## Calculated net spin moment per atom and degree of spin polarisation near the Fermi level for crystals that contain barium

The table below lists the net spin moment per atom and degree of spin polarisation near the Fermi level of 13 crystals that contain barium, all calculated with PBEsol in GPAW 26.7.0. The crystal structures used here had been relaxed beforehand with a different method, PBE.

| crystal | structure | net moment per atom (μB) | degree of spin polarisation (%) |
|---|---|---|---|
| Ba2RuPbO6 | C2/m | 0.1 | 7.89 |
| BaSrFeBiSe6 | F-43m | 0.3 | 17.37 |
| BaCr2As2 | I4/mmm | 0.9 | 24.80 |
| Ba2TaRuO6 | P4/mmm | 0.1 | 29.76 |
| Cs2BaTiS4 | P-3m1 | 0.1 | 45.90 |
| BaSrCrBiSe6 | F-43m | 0.2 | 46.70 |
| BaSrMgReO6 | F-43m | 0.1 | 47.86 |
| Ba2RuSnO6 | P4/mmm | 0.2 | 50.46 |
| Ba2NbFeO6 | Amm2 | 0.4 | 55.22 |
| Ba2TiRuO6 | Fm-3m | 0.2 | 55.55 |
| Ba2TaFeO6 | P4/mmm | 0.4 | 56.08 |
| BaSrV2S6 | P-6m2 | 0.1 | 80.24 |
| Ba2RuSnO6 | Fm-3m | 0.2 | 86.44 |

Among these crystals, no consistent link between the degree of spin polarisation near the Fermi level and the net spin moment per atom stands out.